**Mean nearest-neighbour distance and density across crystals that contain selenium**

The values in this table are mean nearest-neighbour distance and density for 7 crystals that contain selenium, calculated in SIESTA at the PBE+U level.

```
crystal,structure,mean nearest-neighbour distance (Å),density (g/cm³)
Mg2CrSeO8,Amm2,1.75,3.3
MgSeO4,Cmcm,1.77,3.6
NbVSe5,Pmn2_1,2.45,4.4
CuSeO4,Cmcm,1.77,4.5
CdSeO4,Cmcm,1.82,4.8
LiCoSeO,R3m,2.14,5.2
ZrHf2TiSe8,P-42m,2.63,6.6
```

In most cases, a crystal whose mean nearest-neighbour distance is larger also has a density that is higher. NbVSe5 goes against this. Its mean nearest-neighbour distance is larger than that of CdSeO4 (2.45 Å against 1.82 Å), yet its density is lower (4.4 g/cm³ against 4.8 g/cm³). The density is highest for ZrHf2TiSe8, with 6.6 g/cm³, and lowest for Mg2CrSeO8, with 3.3 g/cm³.